# Films with (100) faces: work function and density of states near the Fermi level

We report here the work function and density of states near the Fermi level of 12 films with (100) faces, each calculated with r2SCAN+rVV10 in VASP. Prior to these calculations, all structures were relaxed with PBEsol.

| crystal | crystal structure | film | work function (eV) | DOS within 0.2 eV of the Fermi level (states/eV per atom) |
|---|---|---|---|---|
| NbNi3(100) | Pmmn | 8.4 Å | 4.87 | 0.672 |
| NiSi(100) | Pnma | 7.7 Å | 4.96 | 0.514 |
| Cu2As(100) | P4/nmm | 5.6 Å | 4.88 | 0.505 |
| ZrGa3(100) | I4/mmm | 9.7 Å | 4.34 | 0.545 |
| Ti2Mo2CN(100) | I-4m2 | 4.2 Å | 3.98 | 0.657 |
| Ru2SeO3(100) | – | 9 Å, Se at the surface | 5.26 | 0.537 |
| InAu2Sb(100) | Pmmn | 8.8 Å | 4.53 | 0.309 |
| RuB2(100) | – | 7 Å, Ru at the surface | 4.96 | 0.271 |
| Hf2TiTaSi4(100) | – | 7 Å, Ta at the surface | 4.01 | 0.566 |
| IrRe3(100) | I4/mmm | 5.8 Å | 5.09 | 1.236 |
| PdIrSi2(100) | Pmn2_1 | 8.7 Å | 4.90 | 0.387 |
| Ga5W2(100) | P4/mbm | 13.6 Å | 4.75 | 0.490 |

Among the crystals listed, the highest density of states near the Fermi level is found for IrRe3(100), at 1.236 states/eV per atom, while RuB2(100) has the lowest, at 0.271 states/eV per atom. No clear relation between density of states near the Fermi level and work function is apparent in this table. For ZrGa3(100) and Ru2SeO3(100), the density of states near the Fermi level is nearly identical (0.545 states/eV per atom, 0.537 states/eV per atom), while the work function differs clearly (4.34 eV, 5.26 eV).